Computed change in volume per atom and distance to the site's neighbours for point defects in crystals that contain antimony

Using PBEsol in GPAW, we calculated the change in volume per atom and distance to the site's neighbours of 7 point defects in crystals that contain antimony, and the results are listed below.

| crystal | crystal structure | defect | change in volume (%) | mean distance to neighbours (Å) |
|---|---|---|---|---|
| InSb | I-4m2 | 25% Pb, +1.5% biaxial strain in the (001) plane | 3.7 | 2.9665 |
| Al3BiSbAs | P3m1 | Pb-doped, cell of 24 atoms | 2.7 | 2.8605 |
| Al2Ga3SbAs4 | R3m | Pb-doped, cell of 30 atoms | 2.6 | 2.7388 |
| Sr2SbF | P4/mmm | 25% O | −0.4 | 2.4104 |
| Ga4In2SbAs5 | Cm | 16.7% Mg | −0.8 | 2.5724 |
| Ga2SbAs | Pmm2 | 12.5% Ge, −0.8% biaxial strain in the (100) plane | −0.9 | 2.4307 |
| GaSb | zinc blende | Ge-doped, cell of 32 atoms | −1.4 | 2.4592 |

For change in volume per atom, the extremes are InSb with 25% Pb (3.7 %), with the largest value, and Ge-doped GaSb (−1.4 %), with the smallest value. On the whole, change in volume per atom and distance to the site's neighbours go together here: where the change in volume per atom is larger, the distance to the site's neighbours is usually larger too. Exceptions exist. For Sr2SbF with 25% O, the change in volume per atom is −0.4 % and the distance to the site's neighbours 2.4104 Å, for Ge-doped GaSb they are −1.4 % and 2.4592 Å, so the change in volume per atom of Sr2SbF with 25% O is larger while its distance to the site's neighbours is smaller.